# Crystals that contain hafnium, calculated mean nearest-neighbour distance and density

The following mean nearest-neighbour distance and density values were obtained from VASP calculations with r2SCAN. The set comprised 14 crystals that contain hafnium. The mean atomic mass listed was obtained from the formula of each crystal.

| crystal | structure | mean atomic mass (u) | mean nearest-neighbour distance (Å) | density (g/cm³) |
|---|---|---|---|---|
| ZrHfW2Mo2 | Imm2 | 138.2 | 2.8328 | 12.58 |
| ZrHf2CN2 | I4mm | 81.4 | 2.2673 | 11.26 |
| Hf5CN4 | I4/m | 96.0 | 2.2522 | 13.66 |
| BaSrZrHfO6 | P4mm | 59.1 | 2.2367 | 6.83 |
| ZrHfTa3NbC6 | Cm | 81.5 | 2.2326 | 11.62 |
| Hf3TiN4 | Pm-3m | 79.9 | 2.2298 | 11.97 |
| Hf2Ti2NbN5 | Imm2 | 61.6 | 2.1771 | 9.61 |
| RbHf2InO6 | P4/mmm | 65.3 | 2.1472 | 7.26 |
| HfNb2V2N5 | R3m | 53.6 | 2.1439 | 8.83 |
| HfTi6N7 | C2/m | 40.3 | 2.1086 | 6.78 |
| ZrHf2NbO8 | P-4m2 | 55.8 | 2.0525 | 8.47 |
| ZrHf2TiO8 | Pmmm | 52.0 | 2.0353 | 7.16 |
| MgHfAl2O6 | P4/mmm | 35.3 | 1.9442 | 6.23 |
| HfMoO5 | Cm | 50.6 | 1.8740 | 5.93 |

Crystals with a higher mean atomic mass generally had a higher density as well. Against the tendency, BaSrZrHfO6 shows a higher mean atomic mass than HfNb2V2N5 (59.1 u vs. 53.6 u), while its density is lower (6.83 g/cm³ vs. 8.83 g/cm³). Volumes per atom were 14.36 Å³ for BaSrZrHfO6 and 10.08 Å³ for HfNb2V2N5. Because density is mean atomic mass divided by volume per atom, this extra room made BaSrZrHfO6 the less dense crystal despite its heavier atoms. Of all entries, Hf5CN4 had the highest density (13.66 g/cm³) and HfMoO5 the lowest (5.93 g/cm³).